# Results for crystals of four elements: maximum atomic spin moment and formation energy

For 11 crystals of four elements we compute the maximum atomic spin moment and formation energy with PBE+U in VASP. The table gives the values.

```
crystal     structure  max. spin moment of an atom (μB)  formation energy (eV/atom)
TlFeW2O8         P2/c                               4.3                       -1.95
Ba3ScFeO6        R-3c                               4.2                       -2.96
K2CdFeF6       P4/mmm                               3.8                       -2.75
NaFeBO3          C2/c                               3.8                       -2.21
ZnCrCuF6        P-31c                               3.0                       -2.42
K3FeNiO4         Cmcm                               3.0                       -1.48
CsKCrF5          Cmcm                               2.9                       -3.04
Li3MgV8O16         Cm                               1.9                       -2.55
CsVCuF6          C2/c                               1.8                       -2.78
Sr3NiRuO6        R-3c                               1.8                       -2.36
VPbP2O8          C2/c                               1.0                       -2.56
```

The largest value of the maximum atomic spin moment belongs to TlFeW2O8 (4.3 μB) and the smallest to VPbP2O8 (1.0 μB). Comparing the maximum atomic spin moment with the formation energy, we see no consistent pattern.